# Computed elastic constant C12, longitudinal speed of sound, elastic constant C44 and formation energy of crystals that contain carbon

The table lists 15 crystals that contain carbon with their elastic constant C12, longitudinal speed of sound, elastic constant C44 and formation energy. We calculated these values with PET-OMat-S, using UPET.

| crystal | structure | C12 (GPa) | longitudinal speed of sound (km/s) | C44 (GPa) | formation energy (eV/atom) |
|---|---|---|---|---|---|
| CdSiTeC | R3m | 49.42 | 3.610 | 9 | 0.597 |
| TiSnPbC | P3m1 | 43.60 | 3.710 | 22 | 0.475 |
| Ge4SnC | P3m1 | 42.14 | 4.221 | 29 | 0.519 |
| Hf5P4C | I4/m | 78.64 | 5.022 | 58 | -1.153 |
| TiTaNb2C2 | P3m1 | 103.34 | 5.873 | 53 | -0.571 |
| Mn3GaC | Pm-3m | 73.67 | 5.966 | 63 | -0.183 |
| Mg2Fe3Co3C2 | P4mm | 68.29 | 6.659 | 78 | -0.050 |
| AlMo4C3 | P6_3/mmc | 125.35 | 6.903 | 122 | -0.077 |
| V3Al2WC2 | P3m1 | 79.50 | 6.948 | 132 | -0.439 |
| ThAl4C4 | I4/m | 80.21 | 7.055 | 78 | -0.239 |
| Nb4CrCN4 | R3m | 129.22 | 7.224 | 143 | -0.756 |
| TiGeC2 | P6_3mc | 104.40 | 7.306 | 43 | 0.199 |
| Zr5C2N3 | R-3m | 129.19 | 7.806 | 155 | -1.498 |
| CrMoCN | P3m1 | 132.64 | 8.550 | 240 | -0.243 |
| TiNbC2 | P4/mmm | 180.38 | 8.899 | 147 | -0.728 |

CdSiTeC has the highest formation energy in the table, at 0.597 eV/atom. Zr5C2N3 has the lowest, at -1.498 eV/atom. Crystals with a higher elastic constant C44 tend to have a lower formation energy. The trend is not strict. AlMo4C3 and TiTaNb2C2 run against this trend. AlMo4C3 has the higher elastic constant C44 (122 GPa against 53 GPa). Yet its formation energy is higher (-0.077 eV/atom against -0.571 eV/atom).